Let us work through a set of 15 crystals of space group R3m. Their elastic constant C33, shear modulus and Poisson's ratio were calculated with UPET at the PET-OMat-S level and are listed below.

```
crystal      C33 (GPa)  shear modulus (GPa)  Poisson's ratio
ZnRhP2           101.6                  5.2            0.471
Y5Ga2N7          215.4                 34.8            0.360
Lu3AsSe3          64.1                 26.6            0.275
AlIn4As3P2       109.1                 29.2            0.272
Sc4AlIn2N7       377.7                112.5            0.251
MgMnTe2           56.8                 11.6            0.358
Al3In2P5         144.4                 38.8            0.272
Al2B3Sb5         155.2                 36.4            0.267
InAuTeSe          52.0                  9.0            0.388
ZnIn3Pt2         112.1                 15.0            0.420
TiTaW5Mo         351.6                 84.0            0.348
HfTiN2           323.6                 80.1            0.315
Mg3ZnSe3S         83.7                 18.8            0.331
Mg4Cu4Se3S5       92.4                  8.3            0.432
CrCdTeSe          53.1                  8.9            0.398
```

In most rows, the elastic constant C33 is higher when the shear modulus is higher. This is a tendency rather than a strict rule. An exception appears with MgMnTe2 and ZnRhP2. Although MgMnTe2 has the higher shear modulus (11.6 GPa against 5.2 GPa), its elastic constant C33 of 56.8 GPa is lower than the 101.6 GPa of ZnRhP2. If we sort by elastic constant C33, Sc4AlIn2N7 comes out on top with 377.7 GPa and InAuTeSe ends up last with 52.0 GPa.